### Data set of crystals of three elements: volume per atom and minimum direct gap

The volume per atom and minimum direct gap listed here for 18 crystals of three elements are calculated values. We obtained them with LDA in GPAW.

```
crystal,structure,volume per atom (Å³),minimum direct gap (eV)
CaMgO2,R-3m,11.05,4.634
B3BiAs2,P3m1,15.31,0.914
GaAgTe2,I-42d,28.72,0.281
BC2N,P222_1,5.70,2.101
ZnCdTe2,R3m,29.56,0.746
In4SeS3,P3m1,25.57,0.612
IrSbSe,P2_13,19.25,1.394
ZrHfO4,Pmmn,10.63,4.167
NaBiO3,R3c,12.69,0.718
BaTiO3,Amm2,12.39,2.232
Al3InN4,Pm,11.35,2.281
KNaH2,P4/mmm,16.94,2.382
WSeS,P-3m1,18.28,1.766
NaBiSe2,R-3m,25.35,1.102
Al2SeS,P-3m1,22.38,2.227
ScAlSe3,P3m1,23.22,1.272
WTeS,P-3m1,20.35,1.548
GaAl3N4,P3m1,10.59,3.510
```

CaMgO2 has the largest minimum direct gap in the table, at 4.634 eV. The smallest minimum direct gap belongs to GaAgTe2, at 0.281 eV. Across the table, a larger volume per atom tends to go with a smaller minimum direct gap.

Al2SeS and NaBiO3 go against this tendency. Al2SeS has the larger volume per atom of the two (22.38 Å³ against 12.69 Å³), yet its minimum direct gap (2.227 eV) is larger than that of NaBiO3 (0.718 eV). The mean minimum direct gap is 2.938 eV among the 4 crystals that contain oxygen and 1.581 eV among the others.